### Computed density and lattice parameter a for a set of crystals with the rock-salt structure

This table gives calculated density and lattice parameter a for 6 crystals with the rock-salt structure. The method is PBEsol+D3, and the program is VASP 6.6.1. Unlike the other columns, the mean atomic mass comes from the chemical formula, not from the calculations.

```
crystal  mean atomic mass (u)  density (g/cm³)  a (Å)
NiO                        37              7.2   4.10
BaS                        85              4.4   6.32
YSb                       105              6.2   6.09
CsI                       130              3.8   7.66
LaTe                      133              6.9   6.35
PbSe                      143              8.5   6.06
```

In general, the density is lower where the lattice parameter a is larger, though not in every case. The tendency does not hold for LaTe and BaS. The lattice parameter a of LaTe is larger (6.35 Å against 6.32 Å), but its density is higher (6.9 g/cm³ against 4.4 g/cm³). The lattice parameter a hardly separates YSb from PbSe (6.09 Å against 6.06 Å). Their densities, 6.2 g/cm³ and 8.5 g/cm³, differ clearly.